Minimum direct gap, mean nearest-neighbour distance, formation energy and density, calculated for crystals of space group Cmmm that contain oxygen

The table gives minimum direct gap, mean nearest-neighbour distance, formation energy and density for 10 crystals of space group Cmmm that contain oxygen, calculated with PBE in SIESTA 5.4.2. Calculated with PBE, volumes usually exceed measured ones slightly, so densities are slightly underestimated.

| crystal | minimum direct gap (eV) | mean nearest-neighbour distance (Å) | formation energy (eV/atom) | density (g/cm³) |
|---|---|---|---|---|
| BaSr2Zr3O9 | 3.4 | 2.2569 | -3.39 | 5.48 |
| BaZr2PbO6 | 3.4 | 2.2445 | -3.05 | 6.98 |
| Ba2SrTi3O9 | 1.9 | 2.1548 | -3.33 | 5.65 |
| Ca3ZrSn2O9 | 2.3 | 2.1544 | -2.52 | 4.72 |
| Mg3ZnO4 | 3.2 | 2.1335 | -2.41 | 4.26 |
| HfPbO4 | 0.3 | 2.1219 | -2.11 | 8.89 |
| HfSn3O8 | 1.2 | 2.1047 | -1.97 | 7.06 |
| ScTaO4 | 2.5 | 2.0116 | -3.22 | 6.60 |
| NbGaO4 | 1.5 | 1.9963 | -2.37 | 5.51 |
| Si2GeSnO8 | 1.7 | 1.8498 | -1.89 | 5.34 |

The largest mean nearest-neighbour distance is that of BaSr2Zr3O9, at 2.2569 Å, and the smallest is that of Si2GeSnO8, at 1.8498 Å. Crystals with a larger mean nearest-neighbour distance mostly have a lower formation energy. The tendency fails for Mg3ZnO4 and ScTaO4: mean nearest-neighbour distance 2.1335 Å against 2.0116 Å, formation energy -2.41 eV/atom against -3.22 eV/atom. The crystal with the larger mean nearest-neighbour distance, Mg3ZnO4, has the higher formation energy. Formation energy values of -1.97 eV/atom for HfSn3O8 and -2.37 eV/atom for NbGaO4 give another exception: the formation energy of HfSn3O8 is higher, although its mean nearest-neighbour distance is larger (2.1047 Å against 1.9963 Å). With mean nearest-neighbour distance 2.1548 Å for Ba2SrTi3O9 and 2.1544 Å for Ca3ZrSn2O9, the two are close, yet their formation energies differ clearly: -3.33 eV/atom against -2.52 eV/atom.